Calculations with HSE06 in VASP gave the density, volume per atom and density of states near the Fermi level shown here for 6 crystals that contain platinum. Mean atomic masses are taken from the formulas, not from the calculations.

| crystal | structure | density (g/cm³) | mean atomic mass (u) | volume per atom (Å³) | DOS within 0.2 eV of the Fermi level (states/eV per atom) |
|---|---|---|---|---|---|
| TaPt | CsCl type | 18.65 | 188 | 16.7 | 1.05 |
| PtRu | P4/mmm | 17.37 | 148 | 14.2 | 0.89 |
| Nb3Pt | Pm-3n | 11.55 | 118 | 17.0 | 0.84 |
| PtRu | CsCl type | 16.96 | 148 | 14.5 | 0.79 |
| AlPt3 | Cu3Au type | 17.41 | 153 | 14.6 | 0.51 |
| PdPtSi | half-Heusler | 11.97 | 110 | 15.2 | 0.36 |

The table shows a tendency for the density to be higher in crystals whose mean atomic mass is higher. An exception is Nb3Pt: its mean atomic mass is higher than that of PdPtSi (118 u against 110 u), but its density is lower (11.55 g/cm³ against 11.97 g/cm³). The lower density of Nb3Pt, despite its heavier atoms, follows from the space they occupy. The volume per atom is 17.0 Å³, compared with 15.2 Å³ for PdPtSi. The highest density in the table belongs to TaPt (18.65 g/cm³), the lowest density to Nb3Pt (11.55 g/cm³).